Results for films that contain rhodium: surface energy, density of states near the Fermi level and mean nearest-neighbour distance

The following table gives the surface energy, density of states near the Fermi level and mean nearest-neighbour distance of 16 films that contain rhodium. Every value in it was calculated with PBEsol in VASP 6.6.1.

| crystal | crystal structure | film | surface energy (J/m²) | DOS within 0.2 eV of the Fermi level (states/eV per atom) | mean nearest-neighbour distance (Å) |
|---|---|---|---|---|---|
| RhPb2(101) | I4/mcm | 11.0 Å | 0.72 | 0.632 | 2.78 |
| Al3Rh(111) | Cu3Au type | 11.1 Å | 0.82 | 0.322 | 2.63 |
| Rh3Te2(100) | Cmcm | 7.4 Å | 0.96 | 0.531 | 2.55 |
| PtRhO4(010) | Cmmm | 6.4 Å | 1.13 | 0.655 | 1.96 |
| Rh3Te4(001) | C2/m | 11.9 Å | 1.16 | 0.708 | 2.58 |
| RhSn(001) | P2_13 | 10.3 Å | 1.21 | 0.538 | 2.64 |
| Al9Rh2(001) | P2_1/c | 4.3 Å | 1.72 | 0.522 | 2.44 |
| Al4CuRh(100) | I422 | 6.0 Å | 1.76 | 0.631 | 2.46 |
| TiRh(11-20) | WC type | 7.1 Å | 1.99 | 1.508 | 2.58 |
| NdRh2Si2(100) | I4/mmm | 6.0 Å | 2.04 | 0.657 | 2.50 |
| Hf2VRh(110) | P4/mmm | 9.1 Å | 2.11 | 1.060 | 2.64 |
| VRh2Sn(100) | I4/mmm | 8.0 Å | 2.12 | 1.103 | 2.62 |
| PdRh(10-11) | R-3m | 4.7 Å | 2.19 | 1.903 | 2.59 |
| PtRh(11-20) | R-3m | 8.2 Å | 2.52 | 1.787 | 2.62 |
| NbRh(110) | P4/mmm | 6.0 Å | 2.71 | 1.054 | 2.71 |
| RhRu5(100) | C2/m | 6.5 Å | 2.85 | 0.982 | 2.60 |

At one end of the range in surface energy stands RhRu5(100) with 2.85 J/m², at the other RhPb2(101) with 0.72 J/m². Broadly, I see density of states near the Fermi level and surface energy rising and falling together here, in the sense that a higher density of states near the Fermi level tends to come with a higher surface energy. Compare RhPb2(101) and Al9Rh2(001). The density of states near the Fermi level is 0.632 states/eV per atom for RhPb2(101) and 0.522 states/eV per atom for Al9Rh2(001), the surface energy 0.72 J/m² and 1.72 J/m². Here the crystal with the higher density of states near the Fermi level has the lower surface energy, contrary to the trend.